**Calculated formation energy and minimum optical phonon frequency for crystals that contain boron**

Here are 14 crystals that contain boron with their formation energy and minimum optical phonon frequency. The values come from PET-OMat-S calculations run in UPET 0.3.1.

| crystal | structure | formation energy (eV/atom) | min. optical phonon at Γ (cm⁻¹) |
|---|---|---|---|
| YAl4BN6 | P3m1 | −1.11 | 18.2 |
| Sc5B2N7 | R3m | −1.02 | −306.9 |
| AlGaBN3 | P3m1 | −0.75 | 88.5 |
| LaMgBN | P4/nmm | −0.71 | 85.8 |
| Y2GaBN4 | P3m1 | −0.64 | −361.2 |
| ScBN2 | R-3m | −0.29 | −506.5 |
| B6P | R-3m | −0.27 | 331.9 |
| Li3Nb2Ir3B | R3m | −0.17 | 36.1 |
| Ga3In4BN8 | Pm | −0.12 | −445.2 |
| ScIn4BAs5N | P3m1 | −0.08 | −136.5 |
| InBAsN | P3m1 | −0.07 | 77.9 |
| Ni5B | I4/mmm | 0.06 | 24.9 |
| ZnRuB4 | Pmm2 | 0.22 | 87.9 |
| NbBC2 | P3m1 | 0.62 | −250.2 |

The highest formation energy belongs to NbBC2 (0.62 eV/atom), the lowest to YAl4BN6 (−1.11 eV/atom). I don't see any clear relation between formation energy and minimum optical phonon frequency in this table. Averaged over the 9 crystals that contain nitrogen, the formation energy is −0.53 eV/atom. For the rest it is 0.09 eV/atom. Phonon frequencies are listed below. The negative ones are imaginary frequencies, which means this form of the structure is not stable. These results don't show whether each crystal can be made. Some have only been described on paper.